The table below lists the formation energy and density of states near the Fermi level of 9 crystals of space group Pm that contain antimony, calculated with PBE in VASP 6.6.1. You do not need a calculation for the mean atomic mass: it is determined by the formula alone.

```
crystal	formation energy (eV/atom)	DOS within 0.2 eV of the Fermi level (states/eV per atom)	mean atomic mass (u)
Hf2Ta3CrSb2	-0.03	0.835	149
Hf2Ta3MnSb2	-0.07	0.717	150
MnCoSb2As2	-0.15	0.443	85
TiSbTe2Se2	-0.49	0.375	97
AuB3Sb3	0.58	0.374	85
InBSbAs	0.24	0.329	81
InB3Sb2P2	0.16	0.293	57
AlGaSbN	-0.19	0.230	58
Ga3InSb2P2	-0.16	0.047	79
```

In this table, the formation energy and the density of states near the Fermi level show no clear relation. Of all crystals in the table, AuB3Sb3 has the highest formation energy (0.58 eV/atom), and TiSbTe2Se2 has the lowest formation energy (−0.49 eV/atom). Among the crystals in the table, 3 contain boron. Their mean formation energy is 0.33 eV/atom, compared with −0.18 eV/atom for all others.